Crystals of space group I4/mmm that contain bismuth and their calculated Poisson's ratio, bulk modulus and elastic constant C33

The table below lists the Poisson's ratio, bulk modulus and elastic constant C33 of 9 crystals of space group I4/mmm that contain bismuth, as calculated with PBEsol in VASP. The mean atomic mass requires no calculation of the kind described above, since it is fixed by the formula.

| crystal | mean atomic mass (u) | Poisson's ratio | bulk modulus (GPa) | C33 (GPa) |
|---|---|---|---|---|
| Sr2Bi | 128 | 0.209 | 27.3 | 74.5 |
| Ca2Bi | 96 | 0.214 | 33.7 | 87.2 |
| Ca4Bi2O | 85 | 0.237 | 49.3 | 87.0 |
| La2Bi | 162 | 0.262 | 53.1 | 109.3 |
| Bi2TeO2 | 116 | 0.295 | 80.8 | 104.2 |
| Bi2SeO2 | 106 | 0.325 | 87.7 | 126.6 |
| PdBi2 | 175 | 0.365 | 66.9 | 78.6 |
| PtBi2 | 204 | 0.373 | 65.4 | 76.4 |
| Bi2SO2 | 96 | 0.389 | 93.4 | 149.0 |

Among these crystals, Bi2SO2 has the highest elastic constant C33 and Sr2Bi the lowest. A higher elastic constant C33 is generally accompanied by a higher bulk modulus in this table.

Consider, as a counterexample, Ca2Bi and PtBi2. The elastic constant C33 is 87.2 GPa for Ca2Bi and 76.4 GPa for PtBi2, whereas the bulk modulus is 33.7 GPa and 65.4 GPa, so the bulk modulus of Ca2Bi is lower despite its higher elastic constant C33. The series Bi2SO2 149.0 GPa, Bi2SeO2 126.6 GPa, Bi2TeO2 104.2 GPa differs only in one element, taken from successive rows of the same group. Along it, the elastic constant C33 decreases throughout. Averaged over the 4 crystals that contain oxygen, the elastic constant C33 is 116.7 GPa. For the remaining crystals the mean is 85.2 GPa.